Data brief on sheets that contain tellurium: mean nearest-neighbour distance and ionisation energy

The table holds calculated mean nearest-neighbour distance and ionisation energy for 6 sheets that contain tellurium. All runs used PBEsol in VASP.

| crystal | mean nearest-neighbour distance (Å) | ionisation energy (eV) |
|---|---|---|
| NaSbTeSe | 2.7551 | 4.75 |
| GeBi2Te2Se2 | 2.8958 | 4.99 |
| Bi2Sb2Te5Se | 2.9701 | 5.18 |
| Bi3SbTe4Se2 | 2.9739 | 5.42 |
| Sn3Te2S4 | 2.6355 | 5.91 |
| Bi6TeSe3S5 | 2.8289 | 5.97 |

For mean nearest-neighbour distance, the range runs from 2.6355 Å for Sn3Te2S4 up to 2.9739 Å for Bi3SbTe4Se2. I find no clear link between the ionisation energy and the mean nearest-neighbour distance for these crystals.